# Maximum gap near the Fermi level, maximum atomic spin moment and distance to the site's neighbours of point defects in crystals that contain titanium

Calculated values (PBEsol, the unnamed code) of the maximum gap near the Fermi level, maximum atomic spin moment and distance to the site's neighbours for 8 point defects in crystals that contain titanium follow.

```json
[
  {"crystal": "TiNiO3", "crystal structure": "R-3", "defect": "Nb-doped, cell of 40 atoms", "max. gap near the Fermi level (eV)": 0.7, "max. spin moment of an atom (μB)": 1.470, "mean distance to neighbours (Å)": 2.00},
  {"crystal": "HfTi3O8", "crystal structure": "Cm", "defect": "6.25% N", "max. gap near the Fermi level (eV)": 0.9, "max. spin moment of an atom (μB)": 0.496, "mean distance to neighbours (Å)": 1.92},
  {"crystal": "Sr2TiGeO6", "crystal structure": "Fm-3m", "defect": "N-doped, cell of 40 atoms", "max. gap near the Fermi level (eV)": 2.3, "max. spin moment of an atom (μB)": 0.407, "mean distance to neighbours (Å)": 1.90},
  {"crystal": "BaTiO3", "crystal structure": "R3m", "defect": "Rb-doped, cell of 45 atoms", "max. gap near the Fermi level (eV)": 2.3, "max. spin moment of an atom (μB)": 0.039, "mean distance to neighbours (Å)": 2.86},
  {"crystal": "TiO2", "crystal structure": "Pnma", "defect": "Er-doped, cell of 24 atoms", "max. gap near the Fermi level (eV)": 2.4, "max. spin moment of an atom (μB)": 3.074, "mean distance to neighbours (Å)": 2.09},
  {"crystal": "MgTiO3", "crystal structure": "–", "defect": "Cl-doped, sheet, cell of 30 atoms", "max. gap near the Fermi level (eV)": 2.9, "max. spin moment of an atom (μB)": 0.284, "mean distance to neighbours (Å)": 2.76},
  {"crystal": "Zr3TiO8", "crystal structure": "P-43m", "defect": "Nb-doped, cell of 48 atoms", "max. gap near the Fermi level (eV)": 3.4, "max. spin moment of an atom (μB)": 0.205, "mean distance to neighbours (Å)": 1.91},
  {"crystal": "HfTiO4", "crystal structure": "F-43m", "defect": "Er-doped, cell of 24 atoms", "max. gap near the Fermi level (eV)": 3.5, "max. spin moment of an atom (μB)": 3.058, "mean distance to neighbours (Å)": 2.04}
]
```

Knowing the distance to the site's neighbours of a crystal in this table says little about its maximum gap near the Fermi level. Compare HfTi3O8 with 6.25% N and N-doped Sr2TiGeO6: distance to the site's neighbours 1.92 Å and 1.90 Å, maximum gap near the Fermi level 0.9 eV and 2.3 eV. Similar in one, clearly apart in the other.